Computed band gaps for crystals that contain sulfur

The table below holds the band gaps of 8 crystals that contain sulfur, obtained from G0W0@PBEsol calculations performed in VASP. The structures used here were obtained from an earlier relaxation with PBEsol. The mean atomic mass requires no calculation, as the formula determines it.

| crystal | band gap (eV) | mean atomic mass (u) |
|---|---|---|
| Sc2SO2 (P6_3/mmc) | 3.9 | 31 |
| Mg4TeSe2S (I-42m) | 3.7 | 52 |
| KS (P6_3/mmc) | 3.6 | 36 |
| ZnS (wurtzite) | 3.4 | 49 |
| GaBSO2 (Ima2) | 3.2 | 29 |
| ScTlS2 (P6_3/mmc) | 1.4 | 78 |
| PtS (P4_2/mmc) | 1.2 | 114 |
| Pb2SeS (R-3m) | 0.6 | 131 |

Among these crystals, the band gap of Sc2SO2 is largest, at 3.9 eV. That of Pb2SeS is smallest, at 0.6 eV. Crystals with a higher mean atomic mass tend to have a smaller band gap. Compared with GaBSO2, Mg4TeSe2S has a higher mean atomic mass, 52 u against 29 u, and nevertheless a larger band gap, 3.7 eV against 3.2 eV.